Results for crystals that contain oxygen: band gap, effective hole mass and effective electron mass

The table below lists the band gap, effective hole mass and effective electron mass of 6 crystals that contain oxygen, which we calculate with LDA in FLEUR MaX-R8.1. For the structures, we rely on a prior relaxation with r2SCAN.

| crystal | structure | band gap (eV) | hole mass (mₑ) | electron mass (mₑ) |
|---|---|---|---|---|
| ZrHf3O8 | Pm-3m | 3.26 | 0.7 | 0.83 |
| HfO2 | fluorite | 3.61 | 0.7 | 0.79 |
| BaO | rock salt | 1.91 | 1.0 | 0.50 |
| ZrSnO3 | P4mm | 1.31 | 0.5 | 0.35 |
| Hf3SnO8 | Pm-3m | 0.30 | 0.9 | 0.27 |
| NbVAg2O6 | Fm-3m | 0.33 | 1.6 | 0.27 |

The effective electron mass and the band gap largely go together: a larger effective electron mass usually comes with a larger band gap. An exception is ZrHf3O8: its effective electron mass of 0.83 mₑ is larger than that of HfO2 (0.79 mₑ), while its band gap of 3.26 eV is smaller than that of HfO2 (3.61 eV). Averaged over the 3 crystals that contain hafnium, the band gap is 2.39 eV, compared with 1.18 eV for the rest.